Calculated band gap, electron affinity and ionisation energy of sheets that contain sulfur

For 15 sheets that contain sulfur, the band gap, electron affinity and ionisation energy were calculated with rVV10, using VASP 6.6.1, and are listed below.

| crystal | form | band gap (eV) | electron affinity (eV) | ionisation energy (eV) |
|---|---|---|---|---|
| SnS | single layer | 1.534 | 3.238 | 4.8 |
| ZrS3 | 2 layers | 1.173 | 4.966 | 6.1 |
| MoSeS | 2 layers | 1.172 | 4.760 | 5.9 |
| As2Te2S | single layer | 0.864 | 4.294 | 5.2 |
| TiS3 | 2 layers | 0.326 | 5.218 | 5.5 |
| ZrSeS | 2 layers | 0.729 | 5.342 | 6.1 |
| Hf2SeS3 | 3 layers | 0.879 | 5.246 | 6.1 |
| WMoTe3S | 2 layers | 0.966 | 4.268 | 5.2 |
| Sb4Se3S3 | single layer | 0.780 | 4.518 | 5.3 |
| SiS2 | parallel, S over S | 1.245 | 5.334 | 6.6 |
| SiS | 2 layers | 0.258 | 4.769 | 5.0 |
| InS | 4 layers | 0.672 | 5.304 | 6.0 |
| AgBP2S6 | 3 layers | 1.140 | 4.673 | 5.8 |
| W2MoS6 | single layer | 1.695 | 4.208 | 5.9 |
| V2Pd3S8 | 2 layers | 1.248 | 5.440 | 6.7 |

The ionisation energy ranges from 4.8 eV for SnS to 6.7 eV for V2Pd3S8. In most cases, a higher ionisation energy goes with a larger electron affinity. The tendency does not hold for W2MoS6 compared with SiS. Although the ionisation energy of W2MoS6 is higher, at 5.9 eV against 5.0 eV, its electron affinity of 4.208 eV is smaller than the 4.769 eV of SiS.